### Calculated values of electron affinity and band gap for films with (10-10) faces

Using PBE in GPAW, we calculated the electron affinity and band gap of 14 films with (10-10) faces, which the table below summarizes. Structural relaxation had been carried out with PBEsol before the present calculations.

```json
[
  {"crystal": "BN(10-10)", "crystal structure": "wurtzite", "film": "8.8 Å", "electron affinity (eV)": 2.6, "band gap (eV)": 3.761},
  {"crystal": "SiO2(10-10)", "crystal structure": "P3_121", "film": "10.0 Å", "electron affinity (eV)": 3.6, "band gap (eV)": 4.019},
  {"crystal": "InN(10-10)", "crystal structure": "wurtzite", "film": "9.2 Å", "electron affinity (eV)": 4.7, "band gap (eV)": 0.333},
  {"crystal": "Zn2CdSe3(10-10)", "crystal structure": "P6_3mc", "film": "3.5 Å", "electron affinity (eV)": 3.3, "band gap (eV)": 2.163},
  {"crystal": "SnO2(10-10)", "crystal structure": "P3_121", "film": "10.6 Å", "electron affinity (eV)": 6.3, "band gap (eV)": 1.333},
  {"crystal": "CdSe(10-10)", "crystal structure": "wurtzite", "film": "14.9 Å", "electron affinity (eV)": 4.6, "band gap (eV)": 1.068},
  {"crystal": "LiAuF6(10-10)", "crystal structure": "R-3", "film": "4.3 Å", "electron affinity (eV)": 7.1, "band gap (eV)": 0.272},
  {"crystal": "Ga3Sb2As(10-10)", "crystal structure": "–", "film": "11 Å, As at the surface", "electron affinity (eV)": 4.2, "band gap (eV)": 0.606},
  {"crystal": "ZnS(10-10)", "crystal structure": "wurtzite", "film": "16.4 Å", "electron affinity (eV)": 3.7, "band gap (eV)": 2.299},
  {"crystal": "K2HfSb2S6(10-10)", "crystal structure": "P-3", "film": "5.9 Å", "electron affinity (eV)": 3.4, "band gap (eV)": 0.925},
  {"crystal": "Ga3As2P(10-10)", "crystal structure": "P6_3mc", "film": "3.4 Å", "electron affinity (eV)": 3.4, "band gap (eV)": 1.846},
  {"crystal": "AlP(10-10)", "crystal structure": "wurtzite", "film": "13.4 Å", "electron affinity (eV)": 4.0, "band gap (eV)": 1.742},
  {"crystal": "BeO(10-10)", "crystal structure": "wurtzite", "film": "9.3 Å", "electron affinity (eV)": 0.4, "band gap (eV)": 6.471},
  {"crystal": "AlN(10-10)", "crystal structure": "wurtzite", "film": "5.4 Å", "electron affinity (eV)": 3.1, "band gap (eV)": 2.597}
]
```

Where the band gap is larger, the electron affinity is usually smaller. Compared with Zn2CdSe3(10-10), SiO2(10-10) has a larger band gap (4.019 eV against 2.163 eV) but a larger electron affinity (3.6 eV against 3.3 eV), contrary to the trend. The largest electron affinity in the set belongs to LiAuF6(10-10), at 7.1 eV, while BeO(10-10) has the smallest electron affinity, at 0.4 eV.